For 12 point defects in crystals that contain aluminium, the change in volume per atom and density of states near the Fermi level were calculated with PBEsol in the unnamed code. The values are given below.

| crystal | crystal structure | defect | change in volume (%) | DOS within 0.4 eV of the Fermi level (states/eV per atom) |
|---|---|---|---|---|
| LaAlNi4 | P-6m2 | Sn-doped, cell of 36 atoms | 1.6 | 0.7 |
| Ti5Al2C3 | R-3m | 16.7% N | -0.9 | 0.4 |
| Ti2AlC | P6_3/mmc | O-doped, cell of 32 atoms | -0.9 | 0.4 |
| Ti3AlC | Pm-3m | Pb-doped, cell of 40 atoms | 0.7 | 0.7 |
| AlRu | CsCl type | Li-doped, cell of 32 atoms | -0.4 | 0.8 |
| Al2CuO4 | spinel | F-doped, cell of 28 atoms | 1.2 | 0.4 |
| AlCo2Si2 | P-3m1 | Mn-doped, cell of 30 atoms | 0.6 | 0.4 |
| AlGaSbP | R3m | O-doped, cell of 28 atoms | 0.8 | 0.1 |
| Al4CuPt3 | R3 | 25% Sn | 7.9 | 0.3 |
| Al5Rh2 | P6_3/mmc | Ir-doped, cell of 28 atoms | 0.4 | 0.2 |
| AlPt | P2_13 | 3.12% Mn | 0.0 | 0.2 |
| ZrAl3 | I4/mmm | Sn-doped, cell of 40 atoms | 0.9 | 0.3 |

No clear relation between the change in volume per atom and the density of states near the Fermi level is seen in this table.